## Computed mean nearest-neighbour distance, formation energy and density for crystals of three elements

For 20 crystals of three elements, we calculated mean nearest-neighbour distance, formation energy and density with PBEsol in CP2K. The results are in the table. The column with mean atomic mass needs no calculation. The formula fixes it.

| crystal | structure | mean nearest-neighbour distance (Å) | formation energy (eV/atom) | mean atomic mass (u) | density (g/cm³) |
|---|---|---|---|---|---|
| Si3Ge5Pb2 | C2 | 2.494 | 0.168 | 86 | 5.58 |
| SrP2C | R-3m | 2.008 | 0.013 | 40 | 2.24 |
| MgAgSn | half-Heusler | 2.831 | -0.137 | 84 | 5.96 |
| TiWC2 | Pmm2 | 2.165 | -0.190 | 64 | 10.17 |
| GeSnS2 | P4/mmm | 2.806 | -0.359 | 64 | 4.79 |
| Ti2Co3Ir3 | R-3m | 2.606 | -0.453 | 106 | 13.81 |
| TeSeO6 | R-3 | 1.851 | -0.472 | 38 | 5.69 |
| Ti3SiGe2 | P6_3/mmc | 2.567 | -0.482 | 53 | 5.16 |
| TiNbSi2 | Pmm2 | 2.591 | -0.505 | 49 | 5.44 |
| Al3NiPt | P3m1 | 2.480 | -0.789 | 67 | 7.47 |
| InAuO2 | P6_3/mmc | 2.083 | -0.966 | 86 | 9.56 |
| PbSb2O6 | P-31m | 2.113 | -1.219 | 61 | 6.52 |
| MgZn3O4 | P3m1 | 1.981 | -1.705 | 36 | 4.91 |
| LiInO2 | I4_1/amd | 2.190 | -1.752 | 38 | 5.74 |
| Zr2HfN3 | C2/m | 2.238 | -2.071 | 67 | 9.58 |
| Ba3Sn2O7 | I4/mmm | 2.262 | -2.275 | 63 | 6.57 |
| TaWO4 | Cmmm | 1.983 | -2.329 | 71 | 10.59 |
| LiYO2 | P6_3/mmc | 1.901 | -2.900 | 32 | 3.56 |
| YVO4 | I4_1/a | 1.830 | -3.067 | 34 | 4.83 |
| Zr3TiO8 | Amm2 | 2.009 | -3.360 | 37 | 5.76 |

In most cases, the crystal with the higher density also has the higher mean atomic mass. Not all crystals follow this. Zr3TiO8 has a higher density than GeSnS2, 5.76 g/cm³ against 4.79 g/cm³. Its mean atomic mass, 37 u, is still lower than the 64 u of GeSnS2.

GeSnS2 has heavier atoms but is less dense than Zr3TiO8. The reason is that its atoms take up more room: 22.14 Å³ per atom against 10.81 Å³. Density is mean atomic mass over volume per atom. A further case is TiWC2 against Si3Ge5Pb2. With 10.17 g/cm³, TiWC2's density is higher than the 5.58 g/cm³ of Si3Ge5Pb2. Even so, TiWC2's mean atomic mass of 64 u is lower than the 86 u of Si3Ge5Pb2. For Si3Ge5Pb2, the volume per atom is 25.65 Å³. For TiWC2, it is 10.43 Å³. Because density is mean atomic mass divided by volume per atom, this extra room makes Si3Ge5Pb2 the less dense one despite its heavier atoms. GeSnS2 and YVO4 match closely in density, at 4.79 g/cm³ and 4.83 g/cm³. In mean atomic mass they differ clearly, at 64 u and 34 u. Across the table, the density ranges from 2.24 g/cm³ for SrP2C to 13.81 g/cm³ for Ti2Co3Ir3.